**The density of states near the Fermi level, mean nearest-neighbour distance and formation energy of crystals of space group R3m**

Listed below are 7 crystals of space group R3m with their density of states near the Fermi level, mean nearest-neighbour distance and formation energy, each worked out in SIESTA with LDA.

| crystal | DOS within 0.2 eV of the Fermi level (states/eV per atom) | mean nearest-neighbour distance (Å) | formation energy (eV/atom) |
|---|---|---|---|
| TiGePTe2 | 0.44 | 2.65 | -0.368 |
| SiGe6Sn3 | 0.04 | 2.51 | 0.060 |
| Si5Ge2C3 | 0.21 | 2.08 | 0.112 |
| Al4GeC2 | 0.27 | 2.11 | 0.133 |
| Si3Ge2SnC2 | 0.24 | 2.13 | 0.183 |
| Si3GeSn2C4 | 0.18 | 2.01 | 0.279 |
| Hf2Si3C5 | 0.27 | 1.84 | 0.379 |

As a rule of thumb, the formation energy tends to be lower where the mean nearest-neighbour distance is larger. There are exceptions. Not all crystals follow this pattern. The mean nearest-neighbour distance is larger for Si3Ge2SnC2 (2.13 Å) than for Si5Ge2C3 (2.08 Å), whereas the formation energy of Si3Ge2SnC2 (0.183 eV/atom) is higher than that of Si5Ge2C3 (0.112 eV/atom). Looking down the formation energy column, the largest value belongs to Hf2Si3C5 (0.379 eV/atom) and the smallest to TiGePTe2 (-0.368 eV/atom).